## Summary of density and volume per atom for crystals of two elements

The table below lists the density and volume per atom of 8 crystals of two elements. All values were calculated with PBEsol in GPAW.

| crystal | density (g/cm³) | volume per atom (Å³) |
|---|---|---|
| Fe2C (Pnnm) | 7.42 | 9.23 |
| TiC (P3m1) | 4.50 | 11.05 |
| V3Zn (Pmm2) | 6.85 | 13.22 |
| Al2Cu (P2/m) | 4.56 | 14.27 |
| AuMo3 (Fm-3m) | 12.70 | 15.85 |
| Ta5V (P2/m) | 15.55 | 17.01 |
| LaMg4 (Fmmm) | 2.92 | 26.87 |
| In6Te7 (P2_1/m) | 6.77 | 29.87 |

There is no clear connection between the density and the volume per atom of these crystals. The density of a crystal follows from two quantities: the mean atomic mass and the volume per atom. Dividing the first, in u, by the second, in Å³, and multiplying by 1.6605 gives g/cm³.